The following table covers 14 crystals that contain oxygen. The minimum direct gap and effective electron mass given there were calculated in SIESTA 5.4.2 with WC. The structures were not relaxed in these calculations but had been relaxed with r2SCAN before. The mean atomic mass is simply derived from the formula and is not a calculated result.

| crystal | structure | mean atomic mass (u) | minimum direct gap (eV) | electron mass (mₑ) |
|---|---|---|---|---|
| HfTi3O8 | C222 | 37.5 | 2.223 | 0.637 |
| Ba3WO6 | R-3 | 69.2 | 3.028 | 0.972 |
| Li2TaNbO6 | Fm-3m | 38.4 | 1.831 | 0.385 |
| BaSrHf2O6 | Fm-3m | 67.8 | 3.550 | 0.450 |
| Sr3WO6 | R-3 | 54.3 | 3.195 | 1.264 |
| Ge3Sn9O16 | C222 | 55.1 | 1.418 | 0.260 |
| SnO2 | P6_222 | 50.2 | 1.833 | 0.337 |
| SiGeSnO6 | P1 | 35.0 | 3.085 | 0.491 |
| K2SrC2O6 | R-3m | 26.0 | 4.012 | 0.695 |
| LaLuY2O6 | Pm | 58.8 | 3.911 | 1.162 |
| BaCaTi2O6 | P4/mmm | 36.9 | 2.028 | 0.549 |
| AlIn3Cu4O8 | P2/m | 47.1 | 0.555 | 0.469 |
| Li2NbBiO6 | Fm-3m | 41.2 | 0.801 | 0.262 |
| CaSn2PbO6 | I-42m | 58.1 | 1.933 | 0.392 |

The effective electron mass and the minimum direct gap tend to rise together: crystals with a larger effective electron mass mostly show a larger minimum direct gap. An exception can be seen in HfTi3O8, whose effective electron mass (0.637 mₑ) is larger than that of BaSrHf2O6 (0.450 mₑ), while its minimum direct gap (2.223 eV) is smaller than that of BaSrHf2O6 (3.550 eV). A further exception concerns AlIn3Cu4O8 and SnO2: AlIn3Cu4O8 has the larger effective electron mass of the two (0.469 mₑ against 0.337 mₑ), yet its minimum direct gap is smaller than that of SnO2 (0.555 eV against 1.833 eV). At 1.264 mₑ, the effective electron mass of Sr3WO6 is the largest in the table. That of Ge3Sn9O16, at 0.260 mₑ, is the smallest.